# Computed mean nearest-neighbour distance and density of states near the Fermi level of crystals of space group P6/mmm that contain lead

This table gives the mean nearest-neighbour distance and density of states near the Fermi level of 6 crystals of space group P6/mmm that contain lead. Every value was computed with PBE using VASP 6.6.1.

```
crystal   mean nearest-neighbour distance (Å)  DOS within 0.2 eV of the Fermi level (states/eV per atom)
LaNi3Pb2                               2.7798                                                      1.132
AgPb2                                  3.1889                                                      0.521
LaOs3Pb2                               2.8673                                                      1.288
LaRu3Pb2                               2.8490                                                      1.187
TlPb2                                  3.3324                                                      0.543
PbC6                                   1.8003                                                      0.234
```

Here, density of states near the Fermi level and mean nearest-neighbour distance show no consistent connection. Values of mean nearest-neighbour distance range from 1.8003 Å for PbC6 up to 3.3324 Å for TlPb2.